**Calculated minimum direct gaps of crystals of space group Pm**

This table contains calculated minimum direct gaps for 10 crystals of space group Pm. Method: mBJ. Program: VASP. The crystal structures were relaxed beforehand with PBE. The mean atomic mass derives from the composition alone and was not part of the calculations.

```
crystal     minimum direct gap (eV)  mean atomic mass (u)
GaIn3As4                      0.387                    89
GaIn5N6                       0.714                    61
GaIn3P4                       1.483                    67
AlGaIn2N4                     1.680                    48
Cs3KAg2Sb2                    1.786                   112
GaAl3As4                      1.810                    56
WSnO5                         1.979                    55
AlGa2InP4                     2.004                    51
YAlGa2N4                      3.003                    39
Si5GeN8                       5.168                    23
```

The largest minimum direct gap in the table belongs to Si5GeN8 (5.168 eV), the smallest minimum direct gap to GaIn3As4 (0.387 eV). A larger minimum direct gap mostly goes with a lower mean atomic mass in this set. The tendency does not hold in every case. Compare Cs3KAg2Sb2 and GaIn5N6: the former has the larger minimum direct gap (1.786 eV against 0.714 eV), but its mean atomic mass is higher (112 u against 61 u). The 5 crystals that contain indium have a mean minimum direct gap of 1.254 eV, the remaining ones a mean of 2.749 eV.